In the table below are the formation energy, mean nearest-neighbour distance and density of 9 crystals that contain hafnium. These values were not taken from elsewhere but calculated by us with PBEsol in Quantum ESPRESSO 7.5. Unlike the other columns, the mean atomic mass was not calculated but taken from the formula of each crystal.

```
crystal             mean atomic mass (u)  formation energy (eV/atom)  mean nearest-neighbour distance (Å)  density (g/cm³)
HfNb3 (P-6m2)                     114.30                        0.30                                2.904            10.13
HfTi3 (Imm2)                       80.52                        0.04                                2.885             7.42
Hf2ZnPd (P4/mmm)                  132.19                       −0.42                                2.830            12.58
Zr4HfSe10 (I4/m)                   88.87                       −1.03                                2.760             6.44
HfWN2 (Cm)                         97.59                       −1.01                                2.190            15.07
Hf4TaNb2VN8 (Fmm2)                 77.73                       −1.59                                2.181            12.12
SrCaHf2O6 (Amm2)                   58.07                       −3.38                                2.136             7.60
ZrHf2NbO8 (Pmm2)                   55.76                       −3.28                                2.058             8.60
HfTiO4 (P-4m2)                     48.39                       −3.27                                1.980             7.81
```

Among these crystals, HfNb3 has the highest formation energy, at 0.30 eV/atom, while SrCaHf2O6 has the lowest, at −3.38 eV/atom. The table suggests that a larger mean nearest-neighbour distance goes, more often than not, with a higher formation energy. The comparison between SrCaHf2O6 and HfTiO4 runs the other way. Although the mean nearest-neighbour distance of SrCaHf2O6 is larger, at 2.136 Å against 1.980 Å, its formation energy is lower, at −3.38 eV/atom against −3.27 eV/atom. For the rest of the table the mean formation energy is −0.62 eV/atom, whereas for the 3 crystals that contain oxygen it is −3.31 eV/atom.